### Table of effective hole mass, effective electron mass and minimum direct gap for crystals that contain zirconium

For 12 crystals that contain zirconium, the table gives the effective hole mass, effective electron mass and minimum direct gap as calculated with r2SCAN in GPAW.

| crystal | structure | hole mass (mₑ) | electron mass (mₑ) | minimum direct gap (eV) |
|---|---|---|---|---|
| ZrHf2GeO8 | Cmmm | 2.06 | 0.742 | 3.03 |
| ZrHf3O8 | Immm | 1.95 | 0.875 | 4.33 |
| ZrTiO4 | P2/c | 1.74 | 2.060 | 3.79 |
| CaZrO3 | P4mm | 1.62 | 0.686 | 4.53 |
| ZrCoP | half-Heusler | 1.18 | 2.539 | 2.25 |
| Zr2Pb4Sb2O13 | Imm2 | 0.96 | 0.366 | 2.56 |
| ZrSiC2 | R3m | 0.80 | 0.500 | 1.31 |
| ZrHfO4 | R-3m | 0.71 | 0.955 | 4.15 |
| Ca2ZrSnS6 | P2_1/c | 0.63 | 0.517 | 1.01 |
| ZrHfPb2O6 | I4mm | 0.59 | 0.327 | 3.03 |
| ZrCdN2 | P3m1 | 0.45 | 0.278 | 1.67 |
| ZrSi2C3 | P3m1 | 0.20 | 0.450 | 0.36 |

The effective electron mass ranges from 0.278 mₑ for ZrCdN2 to 2.539 mₑ for ZrCoP. Crystals with a larger effective hole mass mostly have a larger effective electron mass as well. An exception: ZrHf2GeO8, with a larger effective hole mass than ZrCoP (2.06 mₑ against 1.18 mₑ), has an effective electron mass of 0.742 mₑ, which is smaller than the 2.539 mₑ of ZrCoP.